For 9 crystals of two elements I have computed the minimum optical phonon frequency, bulk modulus and transverse speed of sound with MACE-MPA-0, using MACE. The results are collected in the table below.

| crystal | structure | min. optical phonon at Γ (cm⁻¹) | bulk modulus (GPa) | transverse speed of sound (km/s) |
|---|---|---|---|---|
| Ni4Re | I4/m | 165.1 | 255.52 | 3.21 |
| InIr3 | Cu3Au type | 66.4 | 247.94 | 2.33 |
| CuIr | WC type | 105.4 | 244.31 | 2.40 |
| Co2Ni | P4/nmm | 108.1 | 208.92 | 3.38 |
| Ni3Pd | P-6m2 | 81.9 | 194.45 | 2.83 |
| NiPd | NiAs type | 71.3 | 171.91 | 2.63 |
| ScCo5 | P6/mmm | 84.0 | 168.46 | 3.06 |
| NbGe2 | I4/mmm | 156.8 | 158.72 | 3.33 |
| AlSb | wurtzite | 52.9 | 51.54 | 2.43 |

There is a tendency, though not a strict one, for the transverse speed of sound to increase with the minimum optical phonon frequency. I note an exception in Ni4Re and Co2Ni. Although Ni4Re has a higher minimum optical phonon frequency (165.1 cm⁻¹) than Co2Ni (108.1 cm⁻¹), its transverse speed of sound of 3.21 km/s is lower than the 3.38 km/s found for Co2Ni. The highest minimum optical phonon frequency in the table belongs to Ni4Re and the lowest to AlSb.